### Density of states near the Fermi level and volume per atom in a set of crystals that contain germanium

This entry holds the density of states near the Fermi level and volume per atom of 13 crystals that contain germanium, as calculated with PBE in CP2K. The mean atomic mass is not a calculated result. It follows directly from the formula.

| crystal | structure | DOS within 0.2 eV of the Fermi level (states/eV per atom) | volume per atom (Å³) | mean atomic mass (u) |
|---|---|---|---|---|
| Ti3V3GaGe | R3 | 1.73 | 14.95 | 54.85 |
| Cr3Ge | Pm-3n | 0.77 | 12.02 | 57.15 |
| TiCoGe2 | Pmn2_1 | 0.65 | 14.66 | 63.02 |
| TiCoNi2Ge4 | Pm | 0.57 | 14.80 | 64.34 |
| VSiGe | I4mm | 0.44 | 13.97 | 50.55 |
| ZrMoSi3Ge | Amm2 | 0.39 | 15.56 | 57.34 |
| NiPd3Ge4 | Pm | 0.32 | 16.12 | 83.56 |
| Ni2PdPtGe4 | Pm | 0.31 | 15.40 | 88.68 |
| HfTi3Si2Ge2 | Pm | 0.30 | 16.17 | 65.44 |
| Nb2MoSi5Ge | Cm | 0.27 | 14.77 | 54.98 |
| Ta2GeTe | Imm2 | 0.27 | 19.77 | 140.53 |
| Pt2SiGe | Pmn2_1 | 0.25 | 16.17 | 122.72 |
| AlGePbH | P3m1 | 0.13 | 19.48 | 76.95 |

Ta2GeTe has the largest volume per atom here, at 19.77 Å³, and Cr3Ge the smallest, at 12.02 Å³. There is a tendency for mean atomic mass and volume per atom to go up together, with some exceptions. Compare TiCoGe2 and Ti3V3GaGe: mean atomic mass 63.02 u and 54.85 u, volume per atom 14.66 Å³ and 14.95 Å³. Here the crystal with the higher mean atomic mass has the smaller volume per atom, against the trend. Ni2PdPtGe4 likewise does not follow the pattern when set beside HfTi3Si2Ge2. With 88.68 u against 65.44 u, its mean atomic mass is higher, while its volume per atom is smaller: 15.40 Å³ for Ni2PdPtGe4 and 16.17 Å³ for HfTi3Si2Ge2.